The density and mean nearest-neighbour distance of crystals that contain gold

For 11 crystals that contain gold, we calculated the density and mean nearest-neighbour distance with r2SCAN in VASP 6.6.1, and the results are listed in the table. Unlike the other columns, the mean atomic mass needs no calculation, since the formula alone fixes it.

```
crystal	structure	mean atomic mass (u)	density (g/cm³)	mean nearest-neighbour distance (Å)
NbZnAu6	P4/mmm	168	16.013	2.814
NbAu2	P6/mmm	162	15.636	2.710
InAu2Sn	P-6m2	157	11.572	2.833
Ni2AuSi	Heusler	86	11.339	2.535
In5Ag2Au3	Pm	138	10.577	2.818
In2CuAgAu	P3m1	120	10.156	2.719
Cu7Ag4AuSn4	P-43m	97	9.962	2.721
KIn6Au4	P-6m2	138	9.821	2.909
ScAuSn	half-Heusler	120	8.847	2.801
Cs2AgAuCl6	I4/mmm	78	4.396	2.622
KAuH2S2	Pm	50	4.205	1.779
```

Of all the crystals listed, KIn6Au4 has the largest mean nearest-neighbour distance (2.909 Å) and KAuH2S2 the smallest (1.779 Å). A larger mean nearest-neighbour distance usually goes with a higher mean atomic mass in this table. This is a tendency, and it has exceptions. KIn6Au4 and NbZnAu6 run against this: KIn6Au4 has the larger mean nearest-neighbour distance (2.909 Å against 2.814 Å), yet its mean atomic mass is lower (138 u against 168 u).